**Calculated density, transverse speed of sound and elastic constant C12 of crystals that contain magnesium**

Here we compare 17 crystals that contain magnesium by their density, transverse speed of sound and elastic constant C12. The values are not measured but calculated, with PET-OMAD-S in UPET.

| crystal | structure | density (g/cm³) | transverse speed of sound (km/s) | C12 (GPa) |
|---|---|---|---|---|
| MgTl2C2 | P-3m1 | 9.19 | 1.4 | 68 |
| Mg2HgTe2Se | I-4m2 | 5.17 | 1.4 | 27 |
| MgZnHgTe3 | P3m1 | 5.84 | 1.5 | 30 |
| Mg2Zn2CdTe5 | I-4m2 | 4.93 | 1.8 | 21 |
| MgPb3S4 | R-3m | 6.82 | 2.0 | 36 |
| SrMg | CsCl type | 2.65 | 2.1 | 16 |
| Mg2AlCuSe4 | I-42m | 4.00 | 2.2 | 47 |
| MgCdTeSe | P4/mmm | 5.92 | 2.2 | 54 |
| Mg2SeS | R3m | 2.73 | 2.3 | 39 |
| Li2MgBi | P4/mmm | 5.01 | 2.4 | 17 |
| Mg2Zn3TeS4 | R3m | 3.74 | 2.4 | 45 |
| YMg | CsCl type | 3.54 | 2.5 | 35 |
| MgZn2CdS4 | I-42m | 3.85 | 2.5 | 56 |
| MgTiS3 | R-3 | 2.99 | 3.2 | 58 |
| Mg4HfN4 | P-43m | 4.71 | 3.9 | 79 |
| MgH2 | rutile | 1.45 | 4.6 | 45 |
| LiMgN | half-Heusler | 2.44 | 5.8 | 20 |

Crystals with a higher density mostly have a lower transverse speed of sound. The tendency has exceptions. One is Mg4HfN4, which has a higher density than SrMg (4.71 g/cm³ against 2.65 g/cm³) but a transverse speed of sound of 3.9 km/s, higher than the 2.1 km/s of SrMg. The mean transverse speed of sound is 1.9 km/s for the 5 crystals that contain tellurium and 2.9 km/s for the rest of the table.